## Crystals of three elements compared by formation energy and mean nearest-neighbour distance

For 19 crystals of three elements, the table gives formation energy and mean nearest-neighbour distance as calculated with PBE in VASP.

```
crystal                    formation energy (eV/atom)  mean nearest-neighbour distance (Å)
InAu6Sn (P4/mmm)                              −0.0578                               2.9934
ZnNiSb2 (P-3m1)                               −0.1383                               2.6278
Nb3Co12W (P4/mmm)                             −0.1524                               2.5368
ZnSnP2 (I-42d)                                −0.2045                               2.4378
Ga2NiTe4 (P-42m)                              −0.2050                               2.5562
MgSnAs2 (P3m1)                                −0.2563                               2.6131
AlIn3As4 (Pmm2)                               −0.2943                               2.5810
Sn6Se5S (C2/m)                                −0.4277                               2.9767
InAlN2 (P-4m2)                                −0.5824                               1.9912
Al4AsP3 (P-43m)                               −0.5896                               2.4010
Ti4CS (I-4m2)                                 −0.6635                               2.1517
Zr3Hf2S10 (C2/m)                              −1.2659                               2.5671
Sc6AlN7 (R-3m)                                −1.7818                               2.2237
YSc4N5 (Immm)                                 −1.8395                               2.2604
NaTaO3 (cubic perovskite)                     −2.6536                               2.1550
HfPb3F10 (Pmmm)                               −2.7974                               2.3488
ErNbO4 (Cmmm)                                 −2.9719                               2.0331
La3TiO6 (Pm)                                  −3.2712                               2.1929
LaScO3 (C2/m)                                 −3.3829                               2.1677
```

A tendency is clear: where the formation energy is higher, the mean nearest-neighbour distance is mostly larger too. Compare InAlN2 with HfPb3F10: InAlN2 has the higher formation energy, −0.5824 eV/atom against −2.7974 eV/atom, and still its mean nearest-neighbour distance (1.9912 Å) is smaller than that of HfPb3F10 (2.3488 Å). The same kind of exception occurs for Nb3Co12W against Sn6Se5S. With −0.1524 eV/atom, Nb3Co12W has the higher formation energy of the two (−0.4277 eV/atom for Sn6Se5S), while its mean nearest-neighbour distance of 2.5368 Å is smaller than the 2.9767 Å of Sn6Se5S. On average, the formation energy is −3.0699 eV/atom for the 4 crystals that contain oxygen and −0.7504 eV/atom for the others. With a formation energy of −0.5824 eV/atom and −0.5896 eV/atom, InAlN2 and Al4AsP3 are close, but their mean nearest-neighbour distance differs clearly, 1.9912 Å against 2.4010 Å. Of the crystals in the table, InAu6Sn has the highest formation energy, −0.0578 eV/atom, and LaScO3 the lowest formation energy, −3.3829 eV/atom.